The table lists 9 crystals of space group Cm with their estimated Vickers hardness, Debye temperature, density and mean nearest-neighbour distance. I calculated all values with PBE in the unnamed code.

| crystal | estimated Vickers hardness (GPa) | elastic Debye temperature (K) | density (g/cm³) | mean nearest-neighbour distance (Å) |
|---|---|---|---|---|
| AlGaIn2Sb4 | 3 | 219 | 5.094 | 2.74 |
| Ga4In2As3P3 | 6 | 323 | 4.768 | 2.45 |
| AlInP2 | 6 | 378 | 3.610 | 2.43 |
| AlGa3SbAs2P | 6 | 330 | 4.579 | 2.47 |
| Ga2AsP | 7 | 371 | 4.583 | 2.41 |
| SiGe3 | 8 | 391 | 4.462 | 2.44 |
| GaIn2N3 | 10 | 430 | 6.503 | 2.06 |
| Si6GeSn2C3 | 10 | 524 | 4.047 | 2.08 |
| Si6Ge2SnC3 | 11 | 556 | 3.844 | 2.07 |

Crystals with a higher estimated Vickers hardness mostly have a higher Debye temperature as well, though not in every case. Ga2AsP and AlInP2 do not fit the tendency. With 7 GPa against 6 GPa, Ga2AsP has the higher estimated Vickers hardness, while its Debye temperature of 371 K is lower than the 378 K of AlInP2. For the 3 entries that contain aluminium, the mean estimated Vickers hardness comes to 5 GPa. For the others it is 9 GPa.